### Crystals of space group I4/mmm that contain gold, Grüneisen parameter, lattice parameter c and basal-plane thermal expansion coefficient at 300 K from calculation

We report calculated Grüneisen parameter, lattice parameter c and basal-plane thermal expansion coefficient at 300 K for 7 crystals of space group I4/mmm that contain gold. Calculations used PET-OMAD-S in UPET 0.3.1.

| crystal | Grüneisen parameter at 300 K | c (Å) | basal-plane thermal expansion coefficient at 300 K (×10⁻⁶/K) |
|---|---|---|---|
| YAu2 | 2.257 | 8.94 | 15.19 |
| ScAu2 | 2.144 | 8.67 | 12.38 |
| LuAu2 | 2.329 | 8.84 | 15.38 |
| HfAu2 | 2.434 | 8.65 | 12.78 |
| Au2Sn | 3.209 | 8.55 | 33.23 |
| InAu2 | 3.139 | 8.45 | 22.08 |
| ZrAu2 | 2.444 | 8.72 | 14.29 |

Au2Sn has the largest basal-plane thermal expansion coefficient at 300 K in the table (33.23 ×10⁻⁶/K), and ScAu2 has the smallest basal-plane thermal expansion coefficient at 300 K (12.38 ×10⁻⁶/K). In most cases the Grüneisen parameter is larger where the basal-plane thermal expansion coefficient at 300 K is larger. YAu2 deviates from this trend: its basal-plane thermal expansion coefficient at 300 K (15.19 ×10⁻⁶/K) exceeds that of HfAu2 (12.78 ×10⁻⁶/K), yet its Grüneisen parameter (2.257) is smaller than that of HfAu2 (2.434). A second exception is LuAu2 against ZrAu2: the basal-plane thermal expansion coefficient at 300 K of LuAu2 is larger (15.38 ×10⁻⁶/K against 14.29 ×10⁻⁶/K), yet its Grüneisen parameter is smaller (2.329 against 2.444).